**Point defects in crystals that contain nitrogen: change in volume per atom, density of states near the Fermi level and distance to the site's neighbours**

We run the unnamed code with r2SCAN on 10 point defects in crystals that contain nitrogen and report their calculated change in volume per atom, density of states near the Fermi level and distance to the site's neighbours in the table.

```
crystal,crystal structure,defect,change in volume (%),DOS within 0.4 eV of the Fermi level (states/eV per atom),mean distance to neighbours (Å)
HfTi3N4,Cmmm,8.33% Pb,4.9,0.411,2.34
Hf4CN2,I4/mmm,"B-doped, cell of 35 atoms",1.2,0.411,2.32
W2MoN3,P-6m2,"O-doped, +2% biaxial strain in the (0001) plane, cell of 24 atoms",0.9,0.492,2.29
Hf3CN2,Immm,"B-doped, cell of 30 atoms",0.7,0.225,2.29
ZrHfN2,Pm,16.7% C,1.3,0.281,2.28
NbN,WC type,12.5% Zn,-0.6,0.395,2.27
HfTi2CN2,Imm2,"Zr-doped, cell of 30 atoms",1.8,0.331,2.24
Ti6C5N,C2/m,"O-doped, cell of 36 atoms",-0.2,0.226,2.21
NbMoN2,P-6m2,"Ti-doped, cell of 36 atoms",-0.5,0.420,2.16
Al2PN,C222,"O-doped, +0.8% biaxial strain in the (110) plane, cell of 32 atoms",-2.8,0.066,2.05
```

- Crystals with a larger distance to the site's neighbours mostly have a larger change in volume per atom as well.
- One exception involves B-doped Hf3CN2 and Zr-doped HfTi2CN2. The distance to the site's neighbours of B-doped Hf3CN2 is larger (2.29 Å against 2.24 Å), but its change in volume per atom is smaller (0.7 % against 1.8 %).
- HfTi3N4 with 8.33% Pb shows the largest distance to the site's neighbours in the table (2.34 Å), while O-doped Al2PN shows the smallest (2.05 Å).